### Young's modulus, formation energy and elastic constant C11 for crystals of two elements

For each of 6 crystals of two elements, the file records the Young's modulus, formation energy and elastic constant C11 as calculated with PBE+D4 using CP2K.

```
crystal	structure	Young's modulus (GPa)	formation energy (eV/atom)	C11 (GPa)
SiC	R-3m	398	0.02	477.77
CdTe	zinc blende	34	-0.37	49.27
GaSb	zinc blende	57	-0.11	72.43
CdSe	wurtzite	37	-0.55	67.05
BP	wurtzite	386	-0.51	425.64
CuSe	zinc blende	27	-0.07	84.15
```

Across the set, Young's modulus ranges from 27 GPa for CuSe to 398 GPa for SiC. Crystals with a higher Young's modulus generally also have a higher elastic constant C11, although the pattern is not without exceptions. One counter-example is CdSe, whose Young's modulus of 37 GPa is higher than the 27 GPa of CuSe. Even so, its elastic constant C11 is lower, at 67.05 GPa compared with 84.15 GPa.